Minimum direct gap, density and volume per atom of elemental crystals

The following 11 elemental crystals are listed with their minimum direct gap, density and volume per atom, as calculated with r2SCAN+rVV10 in the program VASP 6.6.1.

| crystal | structure | minimum direct gap (eV) | density (g/cm³) | volume per atom (Å³) |
|---|---|---|---|---|
| C | diamond | 5.8 | 3.536 | 5.640 |
| Si | diamond | 2.8 | 2.329 | 20.028 |
| S | P3_121 | 2.5 | 2.156 | 24.695 |
| S | P3_221 | 2.5 | 2.156 | 24.695 |
| B | R-3m | 2.0 | 2.489 | 7.213 |
| Br | Cmce | 1.6 | 4.349 | 30.507 |
| Si | P6_3/mmc | 1.4 | 2.329 | 20.021 |
| Se | P3_221 | 1.2 | 4.888 | 26.825 |
| Ge | P4_32_12 | 0.8 | 5.868 | 20.554 |
| Te | P3_221 | 0.3 | 6.160 | 34.398 |
| Te | P3_121 | 0.3 | 6.160 | 34.394 |

There is a tendency for the minimum direct gap to be smaller where the volume per atom is larger. S (P3_121) and Si (P6_3/mmc) go against this tendency. The volume per atom of S (P3_121) is larger (24.695 Å³ against 20.021 Å³), while its minimum direct gap is larger: 2.5 eV against 1.4 eV. The volume per atom ranges from 5.640 Å³ for C to 34.398 Å³ for Te (P3_221).